## Point defects in crystals that contain tellurium: substitution energy and density of states near the Fermi level from calculation

This table gathers substitution energy and density of states near the Fermi level for 11 point defects in crystals that contain tellurium. All of them came from PBE+D3(BJ) calculations run in GPAW.

```
crystal    crystal structure                                                                defect  substitution energy (eV)  DOS within 0.4 eV of the Fermi level (states/eV per atom)
Zr2Te2SeS               P3m1                                            Br-doped, cell of 24 atoms                     -1.29                                                      0.488
HfTe2              CdI2 type                                            Cl-doped, cell of 27 atoms                     -1.03                                                      0.301
RhTe2              CdI2 type                                            Br-doped, cell of 27 atoms                     -0.16                                                      0.474
Pt3Te2Se4               P3m1                                            Bi-doped, cell of 36 atoms                      0.12                                                      0.330
ReMoTeS3                P3m1                                            Bi-doped, cell of 24 atoms                      0.13                                                      0.297
ZrSnTeSe3               P3m1                                            In-doped, cell of 24 atoms                      0.20                                                      0.280
HfSnTe2S2               P3m1  Bi-doped, −0.5% biaxial strain in the (0001) plane, cell of 24 atoms                      0.43                                                      0.298
GaTe                P6_3/mmc                                            Si-doped, cell of 32 atoms                      1.44                                                      0.113
TiMoTe2S2               P3m1                                            Ga-doped, cell of 24 atoms                      2.28                                                      0.323
SnTeS                   P3m1                                             N-doped, cell of 24 atoms                      2.60                                                      0.365
NbWTe2Se2              P-6m2                                            Sb-doped, cell of 24 atoms                      2.74                                                      0.623
```

At one end of the range was Sb-doped NbWTe2Se2, with a substitution energy of 2.74 eV. At the other was Br-doped Zr2Te2SeS, with -1.29 eV. There was no obvious pattern connecting the substitution energy to the density of states near the Fermi level in this set. The defect energies were for neutral defects, with atoms taken from or given to the pure elements.